**Density of states near the Fermi level and substitution energy calculated for oxygen-doped crystals**

The table lists the density of states near the Fermi level and substitution energy of 10 oxygen-doped crystals, calculated with r2SCAN in VASP 6.6.1.

```
crystal  crystal structure                     defect  DOS within 0.4 eV of the Fermi level (states/eV per atom)  substitution energy (eV)
Ti5C2N3               C2/m  O-doped, cell of 30 atoms                                                        0.3                     -3.60
TiH2              fluorite  O-doped, cell of 24 atoms                                                        0.4                     -3.58
YC2                 I4/mmm  O-doped, cell of 24 atoms                                                        0.2                     -2.25
Ti2CN                 R-3m  O-doped, cell of 28 atoms                                                        0.3                     -1.93
Th3B2C3               P2/m  O-doped, cell of 32 atoms                                                        0.3                     -1.75
CaN2                I4/mmm  O-doped, cell of 24 atoms                                                        0.5                     -1.65
HfTi4N5               R-3m  O-doped, cell of 40 atoms                                                        0.4                     -1.58
Ti8N5                P-4m2  O-doped, cell of 26 atoms                                                        0.6                     -1.53
ScB2                P6/mmm  O-doped, cell of 24 atoms                                                        0.3                     -0.63
TaN              NiAs type  O-doped, cell of 36 atoms                                                        0.1                     -0.56
```

The highest substitution energy belongs to O-doped TaN (-0.56 eV). The lowest belongs to O-doped Ti5C2N3 (-3.60 eV). In this table, the substitution energy and the density of states near the Fermi level show no clear relation. Crystals that contain titanium, 5 in this table, reach a mean substitution energy of -2.44 eV. The remaining crystals have a mean of -1.37 eV.